Films with (100) faces compared by surface energy, electron affinity, band gap and ionisation energy

The table below gives the calculated surface energy, electron affinity, band gap and ionisation energy of 11 films with (100) faces, obtained with LDA in Quantum ESPRESSO.

| crystal | crystal structure | film | surface energy (J/m²) | electron affinity (eV) | band gap (eV) | ionisation energy (eV) |
|---|---|---|---|---|---|---|
| Li3AlGa2O6(100) | C2/m | 8.6 Å | 1.901 | 3.36 | 2.159 | 5.517 |
| TaAlO4(100) | I-4m2 | 5.7 Å | 1.375 | 4.50 | 1.852 | 6.353 |
| SrTiO3(100) | I4/mcm | 8.2 Å | 1.368 | 4.02 | 2.524 | 6.544 |
| HfSnO4(100) | Cmmm | 6.7 Å | 1.090 | 6.19 | 1.776 | 7.969 |
| GaAlP2(100) | P-4m2 | 17.3 Å | 1.049 | 4.70 | 0.931 | 5.635 |
| Zr2TeSO2(100) | P2_1 | 5.8 Å | 1.000 | 4.35 | 0.916 | 5.263 |
| ZnHgF4(100) | Cmmm | 3.5 Å | 0.562 | 6.68 | 0.705 | 7.381 |
| Zn5TeS4(100) | I-4m2 | 7.7 Å | 0.543 | 3.83 | 1.371 | 5.201 |
| Cd2SeS(100) | Pmn2_1 | 6.2 Å | 0.462 | 4.32 | 1.786 | 6.108 |
| LiAgS(100) | Cmcm | 9.0 Å | 0.458 | 3.38 | 2.037 | 5.420 |
| Ag2Se(100) | Cmcm | 9.0 Å | 0.323 | 4.92 | 0.687 | 5.606 |

On the whole, the electron affinity is smaller where the band gap is larger. One exception is TaAlO4(100), whose band gap of 1.852 eV is larger than the 1.371 eV of Zn5TeS4(100), whilst its electron affinity, 4.50 eV, is larger than 3.83 eV. Averaged over the 5 crystals that contain oxygen, the band gap is 1.845 eV. For the others it is 1.253 eV.